Calculated effective electron mass and density of crystals of three elements

Using VASP with r2SCAN, we computed the effective electron mass and density of 14 crystals of three elements, and the table reports the results. Unlike the other columns, the mean atomic mass is fixed by the formula and was not calculated.

```
crystal          structure  electron mass (mₑ)  mean atomic mass (u)  density (g/cm³)
Tl2CO3            P6_3/mcm                0.37                    78            7.793
LiAsSe2               R-3m                0.19                    60            4.865
CaLiBr3   cubic perovskite                0.49                    57            2.654
NaSbO3              P4/mbm                0.36                    39            5.564
MgZn3O4                 Pm                0.24                    36            4.987
SrHfO3              I4/mcm                0.61                    63            7.678
NbVO5                 P2/m                1.43                    32            3.500
K4HgAs2               R-3m                0.28                    72            3.154
Ga5InN6               P3m1                0.16                    46            6.258
WSnO5               Pmc2_1                1.55                    55            5.786
Al2InN3              I-4m2                0.23                    35            4.876
MgCdO2              P4/nmm                0.26                    42            6.097
GeSnO4               P-6m2                0.33                    43            2.878
Zn5SnTe6              P3m1                0.69                   101            5.438
```

For these crystals, knowing the mean atomic mass says little about the effective electron mass. Taking only the 3 crystals that contain tin, the mean effective electron mass comes to 0.86 mₑ. Over all other entries it is 0.42 mₑ. The largest effective electron mass in the table belongs to WSnO5 (1.55 mₑ), and the smallest to Ga5InN6 (0.16 mₑ).